### Computed mean nearest-neighbour distance, surface energy and work function, films with (111) faces

I ran PBE calculations in CP2K for 8 films with (111) faces and collected their mean nearest-neighbour distance, surface energy and work function in the table below.

| crystal | crystal structure | film | mean nearest-neighbour distance (Å) | surface energy (J/m²) | work function (eV) |
|---|---|---|---|---|---|
| K2WCl6(111) | Fm-3m | 5.8 Å | 2.5881 | 0.07 | 4.12 |
| Ru(111) | fcc | 13.0 Å | 2.6488 | 2.34 | 4.98 |
| Cs2WCl6(111) | Fm-3m | 12.2 Å | 2.6831 | 0.07 | 3.77 |
| Pd3Sn(111) | Cu3Au type | 7.0 Å | 2.8361 | 1.10 | 4.62 |
| Rh(111) | fcc | 4.4 Å | 2.6608 | 2.03 | 4.89 |
| LiZn(111) | Fd-3m | 7.0 Å | 2.5918 | 0.86 | 2.85 |
| NiSi2(111) | fluorite | 6.2 Å | 2.3313 | 1.07 | 4.51 |
| MnPt3(111) | Cu3Au type | 6.7 Å | 2.7560 | 1.77 | 5.09 |

On the whole, the work function is larger where the surface energy is higher. I note LiZn(111) against K2WCl6(111) as an exception: the surface energy is 0.86 J/m² vs. 0.07 J/m², so the surface energy of LiZn(111) is higher, while its work function, 2.85 eV, is smaller than the 4.12 eV I get for K2WCl6(111).